Here are calculated values for 6 crystals of space group R3m that contain germanium, covering Fermi velocity and density of states near the Fermi level, obtained with LDA using SIESTA. The geometries used here come from an earlier relaxation with PBEsol. The mean atomic mass does not depend on the calculations at all, as it is fixed by the formula.

```
crystal  mean atomic mass (u)  mean Fermi velocity (×10⁵ m/s)  DOS within 0.2 eV of the Fermi level (states/eV per atom)
Si2GeC                  35.20                           8.210                                                      0.236
GePb2C                 124.76                           9.026                                                      0.386
ZrHfGeN                 89.09                           6.004                                                      0.416
VInGe2                  77.76                           4.054                                                      0.503
VGaGe2                  66.48                           4.248                                                      0.705
VAlGe2                  55.80                           4.404                                                      0.718
```

Looking at the Fermi velocity, the extremes are GePb2C at 9.026 ×10⁵ m/s and VInGe2 at 4.054 ×10⁵ m/s. There is a general tendency for the density of states near the Fermi level to be lower where the Fermi velocity is higher, with some exceptions. The trend breaks for VAlGe2 relative to VInGe2, where a higher Fermi velocity (4.404 ×10⁵ m/s rather than 4.054 ×10⁵ m/s) comes with a density of states near the Fermi level that is higher, namely 0.718 states/eV per atom rather than 0.503 states/eV per atom. Splitting the table, the 3 crystals that contain vanadium come to a mean Fermi velocity of 4.235 ×10⁵ m/s, and the others to 7.747 ×10⁵ m/s.